Crystals of space group P-62m: Young's modulus, density and elastic constant C13

Below are 10 crystals of space group P-62m with their Young's modulus, density and elastic constant C13. Each value was computed in UPET at the PET-OMAD-S level.

```
crystal	Young's modulus (GPa)	density (g/cm³)	C13 (GPa)
Rh5Mo	349.52	12.370	207.83
Hf3Cu4As2	148.88	11.478	124.68
Hf3Bi2S3	105.45	9.340	46.45
Hf3Sb2S3	112.63	8.183	50.85
YGaGe	60.74	6.341	47.88
Cs5NaSe3	7.63	3.893	1.01
CaLiAs	87.25	3.325	25.91
NaSrP	68.16	3.168	20.79
Mg4PBr5	26.75	3.138	13.12
CsKS2	23.68	2.869	12.61
```

A higher density usually goes with a higher elastic constant C13 in this table. Compare Cs5NaSe3 and NaSrP. Cs5NaSe3 has the higher density, 3.893 g/cm³ against 3.168 g/cm³. Its elastic constant C13, 1.01 GPa, is still lower than the 20.79 GPa of NaSrP. The density spans from 2.869 g/cm³ for CsKS2 to 12.370 g/cm³ for Rh5Mo. Split the table by whether the crystals contain hafnium. The 3 that do have a mean density of 9.667 g/cm³. The others have 5.015 g/cm³.